Computed maximum atomic spin moment and gap between filled and empty levels of point defects in crystals that contain tantalum

We calculated the maximum atomic spin moment and gap between filled and empty levels of 8 point defects in crystals that contain tantalum with PBE, using CP2K, and the results are collected in the table. The geometry of each crystal comes from an earlier relaxation with PBEsol.

| crystal | crystal structure | defect | max. spin moment of an atom (μB) | gap between filled and empty levels (eV) |
|---|---|---|---|---|
| TaGaCd2P4 | Pmm2 | Ge-doped, cell of 32 atoms | 0.28 | 0.000 |
| Sc2TaNbO8 | P2 | Hf-doped, cell of 24 atoms | 0.42 | 0.000 |
| Y2TaNbO8 | C2 | Y vacancy (site 1 of 2), cell of 23 atoms | 0.51 | 0.000 |
| Ba4Ta2O9 | P6_3/m | Mo-doped, cell of 30 atoms | 0.86 | 0.212 |
| Li3TaO4 | Pmn2_1 | Ta interstitial, cell of 33 atoms | 0.63 | 0.385 |
| LaLuTa2O8 | C2 | La-on-Ta antisite (site 1 of 2), cell of 24 atoms | 0.51 | 0.543 |
| TaNbO5 | Pm | 5% N | 0.73 | 0.744 |
| Ta2NbVO10 | Pm | 5% N | 0.81 | 1.069 |

The maximum atomic spin moment spans from 0.28 μB for Ge-doped TaGaCd2P4 up to 0.86 μB for Mo-doped Ba4Ta2O9. As a rule, though not a strict one, the crystals with a larger maximum atomic spin moment are also those with a larger gap between filled and empty levels. The tendency does not always hold. For Mo-doped Ba4Ta2O9 the maximum atomic spin moment is 0.86 μB, for the La-on-Ta antisite in LaLuTa2O8 it is 0.51 μB. The gap between filled and empty levels of Mo-doped Ba4Ta2O9 is 0.212 eV, which is smaller than the 0.543 eV of the La-on-Ta antisite in LaLuTa2O8.